For 10 crystals that contain sulfur, the net spin moments per atom given below were calculated with r2SCAN+rVV10 in VASP. Before these calculations, the geometries were relaxed with PBEsol. The mean atomic mass is not a calculated result but follows directly from the chemical formula.

```
crystal             mean atomic mass (u)  net moment per atom (μB)
Eu2TeS (P4/mmm)                    115.9                     3.492
EuPbS2 (R-3m)                      105.8                     1.750
SmS (rock salt)                     91.2                     2.915
Ba2CeCrS6 (P4/mmm)                  65.9                     0.321
ZrCrAgS4 (P2/m)                     54.2                     0.429
MnS (Cmc2_1)                        43.5                     0.000
Fe3S4 (Fd-3m)                       42.3                     0.326
V2MnCuS7 (C2)                       40.4                     0.373
LiFeS2 (P-3m1)                      31.7                     0.000
Li2FeP2S6 (P312)                    29.5                     0.364
```

Ordered by mean atomic mass, the crystals fall roughly into the same order of net spin moment per atom. MnS is an exception: its mean atomic mass is higher than that of Li2FeP2S6 (43.5 u against 29.5 u), yet its net spin moment per atom is smaller (0.000 μB against 0.364 μB). The same irregularity appears for Ba2CeCrS6 relative to V2MnCuS7: a higher mean atomic mass of 65.9 u, compared with 40.4 u, goes with a smaller net spin moment per atom of 0.321 μB, compared with 0.373 μB. Of the crystals listed, 3 contain iron. Their net spin moment per atom averages 0.230 μB, that of the others 1.326 μB.